### Overview of net spin moment per atom and formation energy for crystals that contain europium

This page gives calculated net spin moment per atom and formation energy for 14 crystals that contain europium. The calculations were done in VASP at the PBE+U level. Keep in mind that the mean atomic mass is worked out from the formula alone.

| crystal | structure | net moment per atom (μB) | formation energy (eV/atom) | mean atomic mass (u) |
|---|---|---|---|---|
| Eu2Cu6Si5 | I4/mmm | 0.0 | -0.300 | 63.5 |
| EuAl2Ga2O7 | C2/c | 0.6 | -2.953 | 38.1 |
| EuCo6Sn6 | P6/mmm | 0.5 | -0.086 | 93.7 |
| Na4Eu2SnAs4 | Cc | 0.6 | -0.666 | 74.0 |
| Ba4EuGa5Pb | Amm2 | 0.0 | -0.496 | 114.3 |
| Ba8EuB6N12 | Pm-3m | 0.3 | -1.220 | 54.9 |
| Eu2Ag2Pb | P4_2/mnm | 2.9 | -0.359 | 145.4 |
| Eu2Ga12Ni | P4/nbm | 0.9 | -0.347 | 80.0 |
| EuAuSiGe2 | Cmmm | 1.4 | -0.299 | 104.5 |
| EuInF5 | P2_12_12_1 | 1.0 | -3.386 | 51.7 |
| EuAl2Fe3 | P6/mmm | 0.2 | -0.071 | 62.2 |
| EuNi4B | P6/mmm | 1.1 | -0.248 | 66.3 |
| EuGeN2 | Cmce | 1.8 | -0.680 | 63.2 |
| Sr2EuAu8Sn3 | Pnnm | 0.5 | -0.562 | 161.4 |

For these crystals, knowing the formation energy tells you little about the net spin moment per atom. Eu2Cu6Si5 and EuAuSiGe2 have nearly the same formation energy (-0.300 eV/atom and -0.299 eV/atom), but clearly different net spin moments per atom (0.0 μB and 1.4 μB).